We calculated the substitution energy and change in volume per atom of 14 platinum-doped crystals. The method was MACE-MPA-0, and the program was MACE. The results fill the table below.

| crystal | crystal structure | defect | substitution energy (eV) | change in volume (%) |
|---|---|---|---|---|
| Fe3Ni20B6 | Fm-3m | Pt-doped, cell of 29 atoms | 0.0 | 2.0 |
| FeNi2 | I4/mmm | Pt-doped, cell of 27 atoms | −0.2 | 1.7 |
| Al2Cu | I4/mcm | Pt-doped, cell of 24 atoms | −1.9 | 1.4 |
| In3Ni2 | P-3m1 | Pt-doped, cell of 30 atoms | −0.7 | 1.2 |
| MnCuAs | Pnma | Pt-doped, cell of 24 atoms | −0.7 | 1.1 |
| ScInCu2 | Heusler | Pt-doped, cell of 32 atoms | −1.3 | 0.6 |
| CuSn | NiAs type | Pt-doped, cell of 32 atoms | −1.3 | 0.6 |
| Co3IrSi4 | R3 | Pt-doped, cell of 32 atoms | 0.7 | 0.5 |
| Rh | fcc | Pt-doped, cell of 27 atoms | −0.1 | 0.3 |
| AlPd | CsCl type | Pt-doped, cell of 32 atoms | −0.2 | 0.0 |
| Os | hcp | Pt-doped, cell of 36 atoms | 0.3 | 0.0 |
| Cu2ZnSnS4 | I-42m | Pt-doped, cell of 32 atoms | 1.7 | −0.3 |
| HgS | zinc blende | Pt-doped, cell of 32 atoms | 0.9 | −1.6 |
| Cu2ZnSnSe4 | I-42m | Pt-doped, cell of 32 atoms | 1.4 | −1.7 |

There is a clear trend. A higher substitution energy tends to come with a smaller change in volume per atom. A few crystals may break it. Not every crystal fits. Pt-doped Fe3Ni20B6 has a higher substitution energy than Pt-doped ScInCu2, 0.0 eV against −1.3 eV. Yet its change in volume per atom is larger, 2.0 % against 0.6 %. Pt-doped FeNi2 and Pt-doped CuSn also go against the trend. Pt-doped FeNi2 has the higher substitution energy, −0.2 eV against −1.3 eV. Yet its change in volume per atom is larger, at 1.7 % against 0.6 %. The 3 crystals that contain nickel have a mean change in volume per atom of 1.6 %. The others average 0.1 %.